# Computed values for crystals that contain oxygen: Debye temperature and minimum optical phonon frequency

The table below gives the Debye temperature and minimum optical phonon frequency of 11 crystals that contain oxygen, calculated with MACE-MPA-0 in MACE.

| crystal | structure | elastic Debye temperature (K) | min. optical phonon at Γ (cm⁻¹) |
|---|---|---|---|
| EuZrSO2 | P4/mmm | 361 | -165.81 |
| NbCrO4 | Cmmm | 624 | -82.92 |
| MgCdSn2O4 | Pm | 221 | 51.04 |
| Cu4SiGeSn2O12 | R3 | 458 | 85.83 |
| Ba3Hf2SnO9 | P-3m1 | 463 | 87.63 |
| HfNbNO3 | P2_1 | 466 | 94.50 |
| Na2MgSi2O6 | R-3 | 495 | 118.81 |
| ScAl2GaO6 | Cm | 649 | 125.54 |
| CrInH2O4 | Pm | 609 | 148.36 |
| ScZn2Al3O8 | R-3m | 674 | 160.48 |
| TiSiO4 | Cmmm | 953 | 174.70 |

At 953 K, the Debye temperature of TiSiO4 is the highest in the table. The Debye temperature of MgCdSn2O4, at 221 K, is the lowest. The Debye temperatures and minimum optical phonon frequencies broadly rise together: crystals with a higher Debye temperature mostly show a higher minimum optical phonon frequency. One departure from the tendency involves NbCrO4 and Ba3Hf2SnO9. Although NbCrO4 has the higher Debye temperature of the two, at 624 K against 463 K, its minimum optical phonon frequency of -82.92 cm⁻¹ is lower than the 87.63 cm⁻¹ of Ba3Hf2SnO9. Taking the 3 crystals that contain tin separately gives a mean Debye temperature of 381 K, while the remaining crystals average 604 K. A negative entry in the phonon table stands for an imaginary frequency and shows that the structure is not stable in this form.